For 6 crystals of space group Pm-3 that contain platinum, the densities of states near the Fermi level were calculated with PBE in CP2K 2026.2. The values are collected in the following table. The geometries had been optimized with PBEsol prior to the calculations reported here. The mean atomic mass requires no calculation, since it is determined by the formula alone.

```json
[
  {"crystal": "AlPtW6", "mean atomic mass (u)": 166, "DOS within 0.2 eV of the Fermi level (states/eV per atom)": 0.421},
  {"crystal": "AlPtMo6", "mean atomic mass (u)": 100, "DOS within 0.2 eV of the Fermi level (states/eV per atom)": 0.600},
  {"crystal": "V6FePt", "mean atomic mass (u)": 70, "DOS within 0.2 eV of the Fermi level (states/eV per atom)": 0.711},
  {"crystal": "AgPtMo6", "mean atomic mass (u)": 110, "DOS within 0.2 eV of the Fermi level (states/eV per atom)": 0.787},
  {"crystal": "Zr6ZnPt", "mean atomic mass (u)": 101, "DOS within 0.2 eV of the Fermi level (states/eV per atom)": 1.250},
  {"crystal": "CoPtMo6", "mean atomic mass (u)": 104, "DOS within 0.2 eV of the Fermi level (states/eV per atom)": 1.319}
]
```

Within this set, the density of states near the Fermi level does not follow the mean atomic mass in any clear way. AlPtMo6 and Zr6ZnPt have nearly the same mean atomic mass, 100 u and 101 u, but clearly different values of density of states near the Fermi level, 0.600 states/eV per atom and 1.250 states/eV per atom. Among these crystals, CoPtMo6 has the highest density of states near the Fermi level, at 1.319 states/eV per atom, and AlPtW6 the lowest, at 0.421 states/eV per atom.